The following table contains calculated values of mean nearest-neighbour distances for 11 crystals that contain boron. The calculations were carried out in UPET with PET-OMAD-S. The mean atomic mass in the table is not a result of the calculations. It follows directly from the formula.

```
crystal     structure  mean atomic mass (u)  mean nearest-neighbour distance (Å)
AlB2N3          P-4m2                  15.1                                1.661
KBe2BO3F2         R32                  17.1                                1.599
AlBPN              Cm                  20.7                                1.790
Al3B2P5          Imm2                  25.7                                2.117
Y2AlBN4            Cm                  34.0                                1.779
ScGa2B3As6       P3m1                  55.5                                2.222
In2B3As4N         R3m                  57.6                                2.139
VWB2             Amm2                  64.1                                2.047
Ga3BAs4         P-43m                  65.0                                2.255
YRh3B           Pm-3m                  81.7                                2.245
InBSb2          P-4m2                  92.3                                2.456
```

The mean nearest-neighbour distance ranges from 1.599 Å for KBe2BO3F2 to 2.456 Å for InBSb2. In general, the mean nearest-neighbour distance tends to be larger where the mean atomic mass is higher. This is a tendency, not a strict rule. The trend does not hold everywhere. Compared with ScGa2B3As6, VWB2 has a higher mean atomic mass (64.1 u against 55.5 u), but its mean nearest-neighbour distance is smaller (2.047 Å against 2.222 Å).